**Calculated density of states near the Fermi level and Fermi velocity of crystals that contain aluminium**

For 8 crystals that contain aluminium, the density of states near the Fermi level and Fermi velocity were calculated with SCAN, using GPAW 26.7.0, and are collected in the table below. The structures used here come from an earlier relaxation with PBE. Of the listed quantities, the mean atomic mass is the one that does not depend on the calculations, since the formula determines it.

| crystal | structure | mean atomic mass (u) | DOS within 0.2 eV of the Fermi level (states/eV per atom) | mean Fermi velocity (×10⁵ m/s) |
|---|---|---|---|---|
| Al2Sn | CdI2 type | 58 | 0.5 | 14.088 |
| Al2In | CdI2 type | 56 | 0.4 | 14.213 |
| Al2CuRh | Heusler | 55 | 0.3 | 8.781 |
| AlNiCu | P3m1 | 50 | 0.5 | 5.078 |
| VAl | P4/mmm | 39 | 0.6 | 3.966 |
| TiAl | R-3m | 37 | 1.1 | 2.927 |
| TiAl | CsCl type | 37 | 0.9 | 3.174 |
| TiAl | WC type | 37 | 0.9 | 3.688 |

The density of states near the Fermi level ranges from 0.3 states/eV per atom for Al2CuRh to 1.1 states/eV per atom for TiAl (R-3m). On the whole, the density of states near the Fermi level and the Fermi velocity move in opposite directions: where the density of states near the Fermi level is higher, the Fermi velocity is mostly lower. Not every pair follows the tendency. Al2Sn has the higher density of states near the Fermi level (0.5 states/eV per atom, compared with 0.3 states/eV per atom for Al2CuRh), yet its Fermi velocity is higher (14.088 ×10⁵ m/s, compared with 8.781 ×10⁵ m/s). Among the crystals, 3 contain titanium. Their mean density of states near the Fermi level is 1.0 states/eV per atom, while the other crystals have a mean of 0.5 states/eV per atom.